**Elastic constant C13, density, formation energy and longitudinal speed of sound of crystals that contain antimony**

The elastic constant C13, density, formation energy and longitudinal speed of sound of 13 crystals that contain antimony follow. They were calculated with Quantum ESPRESSO, using PBEsol.

```
crystal    structure  C13 (GPa)  density (g/cm³)  formation energy (eV/atom)  longitudinal speed of sound (km/s)
Sr2SbF        P4/mmm      14.23              4.6                      -2.084                               4.158
CaSb2O6        P-31m      54.67              5.2                      -1.935                               5.777
Ba2SbCl         R-3m      17.42              4.7                      -1.633                               2.936
Ca2MgSbN      P4/mmm      39.43              3.9                      -1.028                               5.997
Al4SbAs2P        R3m      36.86              3.6                      -0.351                               5.752
KZnSb         P4/nmm      16.73              4.5                      -0.347                               3.190
AlGa2SbP2      I-4m2      53.36              4.3                      -0.310                               5.474
AlBSbN           R3m      54.48              5.0                      -0.231                               6.218
AlIn2SbP2      I-4m2      49.14              4.7                      -0.211                               4.658
Al4Sb3As        P3m1      28.89              4.1                      -0.166                               4.836
Ga2InSb2P      I-4m2      42.08              5.4                      -0.106                               4.162
GaIn2Sb3       I-4m2      35.34              5.7                      -0.076                               3.660
B2SbP            R3m      42.37              5.0                       0.120                               7.449
```

- The longitudinal speed of sound is highest for B2SbP, 7.449 km/s, and lowest for Ba2SbCl, 2.936 km/s.
- There is a positive tendency. Where the longitudinal speed of sound is higher, the elastic constant C13 is mostly higher too.
- An exception: Ca2MgSbN has a higher longitudinal speed of sound than AlGa2SbP2 (5.997 km/s against 5.474 km/s). Its elastic constant C13 is lower all the same (39.43 GPa against 53.36 GPa).
- CaSb2O6 and Al4SbAs2P have nearly the same longitudinal speed of sound: 5.777 km/s and 5.752 km/s. Their elastic constant C13 differs clearly: 54.67 GPa and 36.86 GPa.